Crystals that contain sulfur: density, Fermi velocity and volume per atom

We consider 17 crystals that contain sulfur. Their density, Fermi velocity and volume per atom, given in the table, are results of optB88-vdW calculations carried out in SIESTA.

```
crystal  structure  density (g/cm³)  mean Fermi velocity (×10⁵ m/s)  volume per atom (Å³)
YS       rock salt             4.74                            8.82                  21.2
Zr2SN       P4/mmm             6.24                            7.84                  15.2
ScS      rock salt             3.59                            7.11                  17.8
LaS      rock salt             5.51                            6.85                  25.8
PdPtS2         R3m             8.39                            5.50                  18.1
TaS2          R-3m             6.79                            4.93                  20.0
ZrS         P4/nmm             5.65                            4.86                  18.1
NbS2          R-3m             4.33                            4.11                  20.1
ScS      NiAs type             3.52                            3.60                  18.2
FeS         P4/nmm             4.54                            3.03                  16.1
LiTiS2        R-3m             3.07                            3.02                  16.1
CrS2         P-3m1             3.68                            2.88                  17.4
TiSeS         P3m1             4.17                            2.84                  21.1
KS       NiAs type             2.07                            2.65                  28.5
NaTiS2        R-3m             3.06                            2.56                  18.3
KS       rock salt             1.82                            1.12                  32.5
KS        P6_3/mmc             1.47                            0.70                  40.1
```

Of the crystals in the table, YS has the highest Fermi velocity, at 8.82 ×10⁵ m/s, and KS (P6_3/mmc) the lowest, at 0.70 ×10⁵ m/s. In most cases, the crystals whose Fermi velocity is higher are also those whose density is higher.

Consider, as a counterexample, YS and PdPtS2. The Fermi velocity is 8.82 ×10⁵ m/s for YS and 5.50 ×10⁵ m/s for PdPtS2, whereas the density is 4.74 g/cm³ and 8.39 g/cm³, so the density of YS is lower despite its higher Fermi velocity. Grouping the table, we obtain a mean Fermi velocity of 1.49 ×10⁵ m/s for the 3 crystals that contain potassium and of 4.85 ×10⁵ m/s for all others.